**Crystals of three elements: formation energy and mean nearest-neighbour distance**

For 10 crystals of three elements, the formation energy and mean nearest-neighbour distance were calculated at the PET-OMat-S level using UPET. The results are collected in the following table.

```
crystal            formation energy (eV/atom)  mean nearest-neighbour distance (Å)
Mn3Fe4Pt (P4/mmm)                      0.0665                               2.4482
Co2Ni3Cu2 (Cm)                         0.0491                               2.4595
TiCoCu (Imma)                         -0.1301                               2.5118
ScTaGe4 (F222)                        -0.3302                               2.6961
LaCu2Ge2 (I4/mmm)                     -0.5682                               2.6273
TiTa3C2 (P3m1)                        -0.6381                               2.1775
AlMoN2 (P-3m1)                        -0.7646                               2.0671
Lu2CdPd2 (P4/mbm)                     -0.8213                               2.8663
Sr3Rh2S7 (I4/mmm)                     -1.0184                               2.5594
Sc3InN (Pm-3m)                        -1.1517                               2.4216
```

The highest formation energy in the table belongs to Mn3Fe4Pt, with 0.0665 eV/atom. The lowest belongs to Sc3InN, with -1.1517 eV/atom. Knowing the mean nearest-neighbour distance of a crystal in this table says little about its formation energy. Of the crystals in the table, 3 contain copper. Their mean formation energy is -0.2164 eV/atom, against -0.6654 eV/atom for the others.